Computed elastic constant C12, elastic constant C33, elastic constant C13 and elastic constant C11 of crystals that contain scandium

The elastic constant C12, elastic constant C33, elastic constant C13 and elastic constant C11 of 7 crystals that contain scandium, calculated at the PET-OMat-S level with UPET, are listed in the table.

| crystal | structure | C12 (GPa) | C33 (GPa) | C13 (GPa) | C11 (GPa) |
|---|---|---|---|---|---|
| Sc3AlInN5 | R3m | 124.27 | 398 | 90.18 | 373.9 |
| Sc7GaN8 | R-3m | 114.17 | 407 | 88.80 | 393.3 |
| Y2Sc5N7 | R-3m | 94.43 | 380 | 81.73 | 363.3 |
| ScVHg | I4mm | 61.91 | 98 | 81.12 | 139.1 |
| Sc4Ga2PtIr | R-3m | 84.98 | 184 | 75.67 | 172.2 |
| ScMn6Si3Sn3 | P-6m2 | 69.09 | 204 | 57.75 | 227.0 |
| YScGe | I4/mmm | 41.13 | 149 | 39.29 | 108.5 |

Among the crystals listed, Sc7GaN8 exhibits the highest elastic constant C11, at 393.3 GPa, while YScGe exhibits the lowest, at 108.5 GPa. As a general tendency, crystals whose elastic constant C11 is higher also have a higher elastic constant C33. An exception is provided by ScVHg and YScGe: ScVHg has the higher elastic constant C11 (139.1 GPa against 108.5 GPa), yet its elastic constant C33 is lower (98 GPa against 149 GPa). Averaged over the 3 crystals that contain nitrogen, the elastic constant C11 amounts to 376.8 GPa. The average over the rest of the table is 161.7 GPa.